We now look at 14 crystals of three elements. Their electronic permittivity and Debye temperature, as given below, come from PBEsol calculations carried out in VASP 6.6.1.

```
crystal   structure  electronic relative permittivity  elastic Debye temperature (K)
MgHfSe3         R-3                              9.84                            251
Al4GaP5        Imm2                              8.74                            505
Zr2CN4        P-3m1                              7.05                            385
Zn2SeS         P3m1                              6.61                            305
Cs2Pt3S4       Fmmm                              6.33                            134
Mg3CdS4       P-43m                              4.56                            298
Zr3HfO8        C222                              4.39                            373
LiNbO3         C2/m                              4.38                            451
Na2SnO3        Cmcm                              3.26                            353
Na3LiBr4      Pm-3m                              3.05                            227
Rb2MoO4      spinel                              2.89                            266
K4BrCl3       Pm-3m                              2.44                            214
Mg3ZnF8        Immm                              2.12                            536
CaSiF6        Fm-3m                              1.85                            455
```

The highest electronic permittivity in the table belongs to MgHfSe3 (9.84). The lowest electronic permittivity belongs to CaSiF6 (1.85). We find no clear connection between the electronic permittivity and the Debye temperature in these crystals.